For 9 crystals of space group P2_1 we have calculated the Young's modulus, Debye temperature and formation energy with PET-OMAD-S, using UPET, and the results are collected in the following table. Unlike the other columns, the mean atomic mass is not calculated but follows from the formula alone.

```
crystal    Young's modulus (GPa)  elastic Debye temperature (K)  mean atomic mass (u)  formation energy (eV/atom)
Ca2YInTe5                     41                            179                102.43                     −1.1579
GaInSeS                       49                            223                 73.89                     −0.5020
Pd2TeSe2S                     55                            214                 88.41                     −0.2674
Cu3PS4                        61                            298                 43.73                     −0.2221
TiPtSiGe                     126                            303                 85.92                     −0.5918
IrMoGe2                      195                            334                108.36                     −0.2247
Cd2SiGeN4                    201                            501                 47.70                     −0.3943
GaRu2P                       227                            429                 75.71                     −0.4908
Mg2SiGeN4                    231                            725                 25.67                     −1.0040
```

On the whole, the Young's modulus is higher where the Debye temperature is higher. This is a tendency, not a strict law. The tendency does not hold for GaInSeS and Pd2TeSe2S. Here the crystal with the higher Debye temperature, GaInSeS (223 K against 214 K), has the lower Young's modulus: 49 GPa against 55 GPa. If we separate the 3 crystals that contain sulfur from the rest, the mean Young's modulus is 55 GPa in the first group and 170 GPa in the second. Whether all of these crystals can be made is not something a calculation of this kind can show, and some are known only on paper.